### Crystals that contain copper: formation energy and volume per atom

What follows is a table of 11 crystals that contain copper. The formation energy and volume per atom in it were calculated at the r2SCAN level with the unnamed code. Only the mean atomic mass is not a result of the calculations, since it is just the formula weight divided by the number of atoms.

```
crystal              formation energy (eV/atom)  mean atomic mass (u)  volume per atom (Å³)
CoCuAuSn (Pmmm)                          0.1706                 109.5                 14.79
InNiCuAg (P4/mmm)                        0.0454                  86.2                 14.83
CuPtMo6 (Pm-3)                           0.0171                 104.3                 15.06
CoCu2Au3Sn6 (P-3m1)                     -0.0352                 124.1                 20.32
NiCuSi4 (R-3m)                          -0.0374                  39.1                 13.85
CuRh2Mo2 (I4mm)                         -0.0496                  92.3                 13.98
Al8Cu2AgAu (C222)                       -0.0872                  54.0                 15.93
CdCu2SiSe4 (Ama2)                       -0.3484                  72.9                 22.85
SrCuSb (P6_3/mmc)                       -0.8365                  91.0                 26.11
SrCu2O3 (Cmmm)                          -1.5083                  43.8                 13.19
KScCuO3 (Imm2)                          -1.9493                  32.6                 12.28
```

Mean atomic mass and formation energy broadly move in the same direction in this set: a higher mean atomic mass tends to come with a higher formation energy. Compare SrCuSb with NiCuSi4. Although SrCuSb has the higher mean atomic mass, 91.0 u against 39.1 u, its formation energy of -0.8365 eV/atom is lower than that of NiCuSi4, -0.0374 eV/atom. The highest formation energy in the table belongs to CoCuAuSn (0.1706 eV/atom). The lowest belongs to KScCuO3 (-1.9493 eV/atom).